A table of density and volume per atom for crystals of space group P-6m2

I calculated the density and volume per atom of 6 crystals of space group P-6m2 with PBE+SOC. The program used was the unnamed code. The results are collected in the table. The mean atomic mass is not a calculated result. It follows directly from the chemical formula.

```json
[
  {"crystal": "Ca2SeS", "density (g/cm³)": 2.62, "mean atomic mass (u)": 48, "volume per atom (Å³)": 30.342},
  {"crystal": "TaMo2N3", "density (g/cm³)": 11.10, "mean atomic mass (u)": 69, "volume per atom (Å³)": 10.348},
  {"crystal": "LiY6Ag", "density (g/cm³)": 4.69, "mean atomic mass (u)": 81, "volume per atom (Å³)": 28.699},
  {"crystal": "Y6MgAg", "density (g/cm³)": 4.77, "mean atomic mass (u)": 83, "volume per atom (Å³)": 28.955},
  {"crystal": "CaY6Ag", "density (g/cm³)": 4.56, "mean atomic mass (u)": 85, "volume per atom (Å³)": 31.012},
  {"crystal": "Y6ZnAg", "density (g/cm³)": 5.35, "mean atomic mass (u)": 88, "volume per atom (Å³)": 27.425}
]
```

The columns for volume per atom and density show a trend. The density mostly decreases as the volume per atom increases. Comparing Y6MgAg and LiY6Ag shows an exception. The volume per atom is larger for Y6MgAg (28.955 Å³) than for LiY6Ag (28.699 Å³). The density, however, is higher for Y6MgAg (4.77 g/cm³) than for LiY6Ag (4.69 g/cm³). To find the density, we divide the mean atomic mass by the volume per atom. The mass is given in u and the volume in Å³. Multiplying by 1.6605 converts the result to g/cm³. TaMo2N3 has a density of 11.10 g/cm³. This is the highest density in the table. Ca2SeS has the lowest density, at 2.62 g/cm³.